### Worked example: density of states near the Fermi level and surface energy of films with (100) faces

All the values in the table below come from calculations, not measurements: PBE in GPAW 26.7.0 was used to work out the density of states near the Fermi level and surface energy of 16 films with (100) faces.

| crystal | crystal structure | film | DOS within 0.2 eV of the Fermi level (states/eV per atom) | surface energy (J/m²) |
|---|---|---|---|---|
| MnCrB8(100) | C2/m | 10.8 Å | 0.202 | 3.726 |
| YB4(100) | P4/mbm | 10.6 Å | 0.239 | 2.472 |
| HfTiN(100) | Pmn2_1 | 7.9 Å | 0.848 | 2.399 |
| ScZr3Si4(100) | Imm2 | 7.6 Å | 0.681 | 2.155 |
| Pd2Rh(100) | C2/m | 20.2 Å | 2.223 | 1.691 |
| IrWO4(100) | Cmmm | 9.9 Å | 0.615 | 1.689 |
| CoGe(100) | C2/m | 17.4 Å | 0.698 | 1.677 |
| Ta2Ga3(100) | P4/m | 9.6 Å | 0.575 | 1.497 |
| AlCu(100) | C2/m | 15.9 Å | 0.273 | 1.482 |
| NiPdSi2(100) | Pmn2_1 | 5.1 Å | 0.385 | 1.405 |
| NiPdSiGe(100) | Pmn2_1 | 8.4 Å | 0.458 | 1.296 |
| PtGe(100) | Pnma | 11.7 Å | 0.338 | 1.264 |
| NiPtSiGe(100) | Pmn2_1 | 3.6 Å | 0.598 | 1.099 |
| CoSbS(100) | Pmn2_1 | 5.5 Å | 0.908 | 1.062 |
| Zn2Al5(100) | C2/m | 14.1 Å | 0.378 | 0.751 |
| CuSe2(100) | Pnnm | 10.1 Å | 0.617 | 0.372 |

Knowing the surface energy of a crystal in this table tells us little about its density of states near the Fermi level.